Calculated mean nearest-neighbour distance, effective electron mass and density of crystals of space group Amm2

Each of the 9 crystals of space group Amm2 in the table was calculated with SCAN using VASP 6.6.1, and the columns give their mean nearest-neighbour distance, effective electron mass and density.

```
crystal    mean nearest-neighbour distance (Å)  electron mass (mₑ)  density (g/cm³)
MgZn3O4                                  1.939               0.253             4.81
KZr2AlO6                                 1.958               0.610             3.21
CaTiO3                                   1.995               0.710             3.92
BaTi2PbO6                                2.035               0.816             7.00
SrTiO3                                   2.071               0.620             5.10
BaTiO3                                   2.075               0.752             5.94
BaZr2SnO6                                2.134               0.718             6.03
BaCaZr2O6                                2.159               0.741             5.24
Ba3SnO4                                  2.426               1.242             6.14
```

There is a general tendency in the table for the density to be higher when the effective electron mass is larger. KZr2AlO6 and MgZn3O4 go against this trend. KZr2AlO6 has the larger effective electron mass of the two (0.610 mₑ against 0.253 mₑ), yet its density, 3.21 g/cm³, is lower than that of MgZn3O4, 4.81 g/cm³. Averaged over the 5 crystals that contain barium, the effective electron mass is 0.854 mₑ. For the remaining crystals the mean is 0.548 mₑ. Exchanging one element for its heavier neighbours in the same group gives no steady trend in the effective electron mass, as CaTiO3 0.710 mₑ, SrTiO3 0.620 mₑ, BaTiO3 0.752 mₑ shows.